Lattice parameter c and mean nearest-neighbour distance for a set of crystals of space group P4/mnc

Shown below are 7 crystals of space group P4/mnc with their lattice parameter c and mean nearest-neighbour distance. All values were calculated with PBE using VASP 6.6.1.

| crystal | c (Å) | mean nearest-neighbour distance (Å) |
|---|---|---|
| K2SnI6 | 12.4242 | 3.108 |
| K2PbBr6 | 11.4730 | 2.925 |
| K2SnBr6 | 11.2114 | 2.842 |
| K2SnCl6 | 10.5222 | 2.662 |
| Rb2SnCl6 | 10.4674 | 2.721 |
| Na2SnCl6 | 8.7989 | 2.549 |
| Ag2SnCl6 | 8.0563 | 2.516 |

Among these crystals, the mean nearest-neighbour distance is largest for K2SnI6 and smallest for Ag2SnCl6, at 3.108 Å and 2.516 Å respectively. Crystals with a larger mean nearest-neighbour distance tend to have a larger lattice parameter c as well. Rb2SnCl6 and K2SnCl6 go against this tendency. The mean nearest-neighbour distance of Rb2SnCl6 is larger (2.721 Å against 2.662 Å), while its lattice parameter c is smaller: 10.4674 Å against 10.5222 Å. A steady rise in mean nearest-neighbour distance is seen in K2SnCl6 2.662 Å, K2SnBr6 2.842 Å, K2SnI6 3.108 Å, where one element moves down its group and the rest stays unchanged.